Crystals of space group C222 that contain oxygen: lattice parameter a, shear modulus, Debye temperature and bulk modulus

The values in this table are calculated lattice parameter a, shear modulus, Debye temperature and bulk modulus for 7 crystals of space group C222 that contain oxygen, obtained with rigid-ion Morse as implemented in LAMMPS.

| crystal | a (Å) | shear modulus (GPa) | elastic Debye temperature (K) | bulk modulus (GPa) |
|---|---|---|---|---|
| Ti3SnO8 | 5.3901 | 73.3 | 586.91 | 182.8 |
| ZrTi3O8 | 5.4300 | 58.4 | 548.02 | 190.0 |
| ZrGe2SnO8 | 5.4601 | 81.4 | 557.08 | 207.6 |
| Ti2GeO6 | 5.6287 | 18.6 | 338.62 | 97.8 |
| Zr2TiSnO8 | 5.6613 | 72.0 | 536.95 | 188.4 |
| Zr3TiO8 | 5.6829 | 69.8 | 546.57 | 194.7 |
| Zr2GeO6 | 6.3235 | 7.9 | 200.82 | 86.4 |

Zr2GeO6 has the largest lattice parameter a, 6.3235 Å, while Ti3SnO8 has the smallest, 5.3901 Å. Crystals with a higher Debye temperature mostly have a smaller lattice parameter a. The tendency does not hold for Zr3TiO8 and Ti2GeO6. Although the Debye temperature of Zr3TiO8, 546.57 K, is higher than that of Ti2GeO6, 338.62 K, its lattice parameter a of 5.6829 Å is larger than the 5.6287 Å of Ti2GeO6.